### Table of crystals that contain carbon with their formation energy and volume per atom

Calculations with PET-MAD-S 1.6, run in UPET 0.3.1, provide the formation energy and volume per atom of the 17 crystals that contain carbon in the table below.

| crystal | formation energy (eV/atom) | volume per atom (Å³) |
|---|---|---|
| Zr2HfCN2 (Immm) | −1.729 | 12.29 |
| Zr2VCN2 (P3m1) | −1.446 | 11.25 |
| TiTa2NbC4 (C2/m) | −0.836 | 10.91 |
| Ti3WC4 (R-3m) | −0.799 | 10.25 |
| HfTaC (P3m1) | −0.759 | 14.82 |
| Ti4Mo2CN (P-3m1) | −0.722 | 13.29 |
| Ti6AlInC2 (Fm-3m) | −0.697 | 14.80 |
| HfTaMoC3 (C2/c) | −0.615 | 11.16 |
| HfNb2C (P6_3/mmc) | −0.435 | 16.15 |
| SiC (zinc blende) | −0.344 | 10.35 |
| Si7GeC8 (P3m1) | −0.249 | 10.55 |
| TaMoC2 (P-6) | −0.090 | 11.50 |
| SiC5 (P3m1) | 0.370 | 7.16 |
| W4Si5C3 (Cm) | 0.389 | 12.05 |
| Ga2InAu3C3 (P-62m) | 0.501 | 16.05 |
| Si5Sn3C6 (R3m) | 0.776 | 14.72 |
| Si3Sn4C9 (P3m1) | 0.908 | 12.79 |

The data give no clear link between the formation energy and the volume per atom.